# Minimum direct gap and density for crystals that contain indium

We calculated the minimum direct gap and density of 19 crystals that contain indium. The method was PBE, and the program was ABINIT 10.8.3. The results are in the table.

| crystal | structure | minimum direct gap (eV) | density (g/cm³) |
|---|---|---|---|
| Al5InN6 | R3 | 2.84 | 4.0 |
| YGa4InN6 | Cm | 1.39 | 5.9 |
| ScGa2InN4 | P3m1 | 1.12 | 5.4 |
| GaInO3 | R3c | 1.51 | 6.7 |
| Ga2InBN4 | P3m1 | 0.88 | 5.9 |
| ScInO3 | R3c | 2.72 | 5.5 |
| Cs2LiInF6 | Fm-3m | 5.27 | 4.8 |
| ScInO3 | P6_3/mmc | 2.22 | 5.2 |
| AlInP2 | R3m | 1.42 | 3.6 |
| Al3Ga2InP6 | P31m | 1.56 | 3.3 |
| AlIn2N3 | Cmc2_1 | 0.90 | 5.9 |
| Al2InP3 | P3m1 | 1.73 | 3.2 |
| Sc3InN4 | Pmmm | 0.75 | 5.3 |
| InAlSb2 | P3m1 | 0.16 | 4.8 |
| Y2GaInO6 | P-6m2 | 2.49 | 5.6 |
| Ga2InAsP2 | Imm2 | 0.45 | 4.6 |
| ZnIn2Se4 | I-42m | 0.83 | 5.1 |
| AlIn3N4 | Cmmm | 0.29 | 7.4 |
| AlGaInP3 | Imm2 | 1.34 | 3.7 |

The minimum direct gap ranged from 0.16 eV for InAlSb2 to 5.27 eV for Cs2LiInF6. No clear pattern connected minimum direct gap with density among these crystals.